**Table of shear modulus and c-axis phonon-limited resistivity at 300 K for crystals of space group P3m1 that contain ruthenium**

For 14 crystals of space group P3m1 that contain ruthenium, shear modulus and c-axis phonon-limited resistivity at 300 K were calculated with PBEsol in the unnamed code and are tabulated below.

| crystal | shear modulus (GPa) | c-axis phonon-limited resistivity at 300 K (μΩ cm) |
|---|---|---|
| Al3CoNiRu | 99.3 | 8.24 |
| Al3NiIrRu | 89.2 | 8.54 |
| NiIrRu2 | 153.4 | 10.15 |
| NiRhRu2 | 134.7 | 13.92 |
| NiCuRu | 104.2 | 15.64 |
| CuAgIrRu | 89.2 | 16.57 |
| NiCuRu2 | 104.2 | 17.05 |
| Al3NiCuRu | 51.3 | 17.41 |
| AlCuIrRu | 109.6 | 19.40 |
| CuPtIrRu | 110.2 | 22.47 |
| AgRhRu2 | 104.8 | 27.30 |
| AgIrRuMo | 94.3 | 27.37 |
| TiRuMo2N4 | 164.6 | 170.86 |
| Ti3Al2RuN2 | 98.2 | 221.55 |

Sorting by the c-axis phonon-limited resistivity at 300 K gives no clear trend in the shear modulus.